The table below lists the density and formation energy of 19 crystals that contain tungsten, as I calculated them with PET-OMAD-S in UPET 0.3.1. Unlike the other columns, the mean atomic mass comes from the formula, not from the calculations.

| crystal | density (g/cm³) | mean atomic mass (u) | formation energy (eV/atom) |
|---|---|---|---|
| NbAl7Rh3W (P312) | 7.24 | 65 | -0.397 |
| NbWSi4 (Cmme) | 7.76 | 65 | -0.504 |
| Ti2NbW3C6 (C2/m) | 10.97 | 68 | -0.421 |
| ZrTiW2C4 (C2/m) | 10.77 | 69 | -0.499 |
| Ta2Nb5WC2N6 (I4mm) | 11.00 | 70 | -0.918 |
| VWSi2Ge2 (P4/mmm) | 8.78 | 73 | -0.269 |
| ZrWSi2 (Pmmm) | 8.72 | 83 | -0.224 |
| RuWSi2 (Heusler) | 10.74 | 85 | -0.269 |
| ZrTaW2N4 (R-3m) | 13.78 | 87 | -0.755 |
| CaHf2W2S6 (P4/mmm) | 7.65 | 87 | -0.986 |
| Ta4WMoC6 (P3m1) | 13.92 | 90 | -0.411 |
| ZnWSe4 (Cc) | 7.03 | 94 | -0.212 |
| WN (wurtzite) | 14.29 | 99 | -0.246 |
| HfWSi2 (P4/mmm) | 11.14 | 105 | -0.269 |
| TiTaWC (P-6m2) | 12.72 | 106 | -0.301 |
| WSiSn (Cm) | 11.22 | 110 | 0.079 |
| TaWMoAs3 (P-6m2) | 11.71 | 114 | -0.257 |
| Nb2W3 (I4/mmm) | 14.96 | 147 | -0.021 |
| AgW6 (Fmmm) | 18.16 | 173 | 0.169 |

In most pairs of crystals, the one with the higher formation energy also has the higher mean atomic mass. One deviation concerns NbAl7Rh3W and CaHf2W2S6: with -0.397 eV/atom against -0.986 eV/atom, NbAl7Rh3W has the higher formation energy, yet its mean atomic mass, 65 u, is lower than the 87 u of CaHf2W2S6.